Density, mean nearest-neighbour distance and formation energy of crystals of space group P4mm that contain aluminium

The table that follows gathers 9 crystals of space group P4mm that contain aluminium together with their density, mean nearest-neighbour distance and formation energy. The values are not measured but calculated, with PBE as implemented in VASP 6.6.1. Note that only the mean atomic mass is not calculated here: it is determined by the formula.

```json
[
  {"crystal": "AlCuO2", "density (g/cm³)": 4.634, "mean atomic mass (u)": 30.63, "mean nearest-neighbour distance (Å)": 1.94, "formation energy (eV/atom)": -1.321},
  {"crystal": "Ti3Al3RhRu5", "density (g/cm³)": 8.157, "mean atomic mass (u)": 69.40, "mean nearest-neighbour distance (Å)": 2.61, "formation energy (eV/atom)": -0.779},
  {"crystal": "Gd2AlCo2As", "density (g/cm³)": 7.828, "mean atomic mass (u)": 89.05, "mean nearest-neighbour distance (Å)": 2.60, "formation energy (eV/atom)": -0.618},
  {"crystal": "TiAlCuRh", "density (g/cm³)": 7.075, "mean atomic mass (u)": 60.33, "mean nearest-neighbour distance (Å)": 2.61, "formation energy (eV/atom)": -0.555},
  {"crystal": "Ti2Al2Ni2CuRu", "density (g/cm³)": 6.606, "mean atomic mass (u)": 53.96, "mean nearest-neighbour distance (Å)": 2.57, "formation energy (eV/atom)": -0.504},
  {"crystal": "ScHf3Al12", "density (g/cm³)": 5.432, "mean atomic mass (u)": 56.51, "mean nearest-neighbour distance (Å)": 2.84, "formation energy (eV/atom)": -0.407},
  {"crystal": "Al2CoCu", "density (g/cm³)": 5.612, "mean atomic mass (u)": 44.11, "mean nearest-neighbour distance (Å)": 2.47, "formation energy (eV/atom)": -0.225},
  {"crystal": "MnZnAlCu", "density (g/cm³)": 6.608, "mean atomic mass (u)": 52.71, "mean nearest-neighbour distance (Å)": 2.60, "formation energy (eV/atom)": -0.141},
  {"crystal": "Na2Al2SiSb", "density (g/cm³)": 2.902, "mean atomic mass (u)": 41.63, "mean nearest-neighbour distance (Å)": 2.83, "formation energy (eV/atom)": -0.131}
]
```

No crystal in the table exceeds Ti3Al3RhRu5 in density (8.157 g/cm³), and none falls below Na2Al2SiSb (2.902 g/cm³). There is a tendency, though not a strict one, for the mean atomic mass to increase with the density. A counterexample: MnZnAlCu (density 6.608 g/cm³, mean atomic mass 52.71 u) and ScHf3Al12 (density 5.432 g/cm³, mean atomic mass 56.51 u). The density of MnZnAlCu is higher, yet its mean atomic mass is lower. The lower density of ScHf3Al12 compared with MnZnAlCu comes entirely from the space its atoms occupy. Its volume per atom is 17.28 Å³, whereas that of MnZnAlCu is 13.25 Å³, and this outweighs the heavier atoms of ScHf3Al12. Averaged over the 3 crystals that contain titanium, the density is 7.279 g/cm³. For the remaining crystals the mean is 5.503 g/cm³.